Below are SevenNet-0 values of elastic constant C44 and minimum optical phonon frequency for 9 crystals that contain gallium, all calculated with SevenNet.

| crystal | structure | C44 (GPa) | min. optical phonon at Γ (cm⁻¹) |
|---|---|---|---|
| Ga2In3As3N2 | R3m | 11.7 | 21.66 |
| Al2Ga4SbN5 | P3m1 | 13.1 | 23.44 |
| Ga5SbAs4 | R3m | 17.9 | 30.95 |
| Al3Ga2As5 | R3m | 27.7 | 46.83 |
| GaAg2Pt | F-43m | 2.6 | 76.86 |
| Ga2FePt | P4/mmm | 53.4 | 77.12 |
| Mg2GaPt | F-43m | 29.6 | 78.91 |
| Ga6AsN5 | P31m | 43.0 | 94.29 |
| MgZnGa4O8 | F-43m | 92.8 | 115.66 |

The elastic constant C44 is usually higher where the minimum optical phonon frequency is higher. GaAg2Pt runs against this trend: its minimum optical phonon frequency is higher than that of Al2Ga4SbN5 (76.86 cm⁻¹ against 23.44 cm⁻¹), yet its elastic constant C44 is lower (2.6 GPa against 13.1 GPa).

Of all entries, MgZnGa4O8 has the highest elastic constant C44, at 92.8 GPa, and GaAg2Pt the lowest elastic constant C44, at 2.6 GPa. GaAg2Pt and Ga2FePt have nearly the same minimum optical phonon frequency, 76.86 cm⁻¹ and 77.12 cm⁻¹, but their elastic constant C44 differs clearly, 2.6 GPa against 53.4 GPa.